# Computed density of states near the Fermi level, net spin moment per atom and degree of spin polarisation near the Fermi level for a set of crystals of space group P4mm

For 11 crystals of space group P4mm, the density of states near the Fermi level, net spin moment per atom and degree of spin polarisation near the Fermi level were calculated with r2SCAN using VASP, and the results are gathered in the following table. The calculations start from crystal structures that had already been relaxed with rev-vdW-DF2. The column of mean atomic masses stands apart from the rest, as these values follow from the formula rather than from the calculations.

```
crystal    DOS within 0.2 eV of the Fermi level (states/eV per atom)  net moment per atom (μB)  degree of spin polarisation (%)  mean atomic mass (u)
Cr2SiPbO6                                                       0.32                       0.4                            100.0                 43.53
Cr2GePbO6                                                       0.36                       0.4                            100.0                 47.98
Cr2SnPbO6                                                       0.34                       0.4                            100.0                 52.59
CoIrBi2O6                                                       0.39                       0.4                             70.7                 76.51
CoIrSb2O6                                                       0.54                       0.4                             68.9                 59.07
Cr2TeSe                                                         0.46                       0.2                             62.0                 77.64
CoRuSb2O6                                                       0.46                       0.4                             60.9                 49.95
Mn2TeSe                                                         0.81                       1.2                             38.5                 79.11
Fe2TeSe                                                         0.64                       1.2                             34.2                 79.57
CoIrAs2O6                                                       0.27                       0.4                             18.0                 49.70
InFePBr                                                         0.43                       0.7                             14.2                 70.39
```

Of all the crystals listed, Mn2TeSe shows the highest density of states near the Fermi level (0.81 states/eV per atom), while the lowest density of states near the Fermi level belongs to CoIrAs2O6 (0.27 states/eV per atom). Looking across the table, the density of states near the Fermi level is mostly higher where the mean atomic mass is higher, even if this does not hold for every pair of crystals. CoIrBi2O6 runs against this tendency: its mean atomic mass of 76.51 u is higher than that of CoRuSb2O6 (49.95 u), yet its density of states near the Fermi level, 0.39 states/eV per atom, is lower than the 0.46 states/eV per atom found for CoRuSb2O6. The mean density of states near the Fermi level is 0.64 states/eV per atom among the 3 crystals that contain selenium and 0.39 states/eV per atom among those that do not. No uniform trend in the density of states near the Fermi level is found along CoIrAs2O6 0.27 states/eV per atom, CoIrSb2O6 0.54 states/eV per atom, CoIrBi2O6 0.39 states/eV per atom, even though only one element is exchanged for the next one down its group.